In the following table I have gathered the minimum optical phonon frequency, formation energy and density of 10 crystals that contain hafnium, which were obtained from MACE-MPA-0 calculations carried out in MACE 0.3.16. The mean atomic mass in the table is not a result of the calculations, since it follows directly from the chemical formula.

| crystal | mean atomic mass (u) | min. optical phonon at Γ (cm⁻¹) | formation energy (eV/atom) | density (g/cm³) |
|---|---|---|---|---|
| HfGeSnC (P3m1) | 95 | -45 | 0.457 | 8.03 |
| HfSi5Ge3C3 (P3m1) | 48 | -44 | 0.067 | 5.28 |
| HfSn3Te8 (R-3m) | 130 | 25 | -0.323 | 6.19 |
| HfTiC (Cmmm) | 79 | 55 | -0.655 | 9.01 |
| ZrHfVN3 (P-3m1) | 60 | 73 | -1.497 | 9.22 |
| HfGeO4 (P4/mmm) | 53 | -318 | -2.367 | 8.56 |
| KYHf2O6 (Fm-3m) | 58 | -289 | -3.214 | 6.97 |
| Hf2TiNbO8 (P-4m2) | 52 | -135 | -3.223 | 7.91 |
| Y2HfNbO7 (Cm) | 51 | -35 | -3.329 | 6.14 |
| Y2HfSiO7 (Cm) | 45 | 90 | -3.502 | 5.02 |

The minimum optical phonon frequency ranges from -318 cm⁻¹ for HfGeO4, which has the lowest minimum optical phonon frequency, up to 90 cm⁻¹ for Y2HfSiO7, which has the highest minimum optical phonon frequency. In this table, the density and the minimum optical phonon frequency do not seem to be related in any clear way. Taking only the 5 crystals that contain oxygen, the mean minimum optical phonon frequency is -137 cm⁻¹, while for the remaining crystals it is 13 cm⁻¹. One thing to keep in mind when reading the table is that negative frequencies are really imaginary ones, so a structure that has them is not stable as it stands.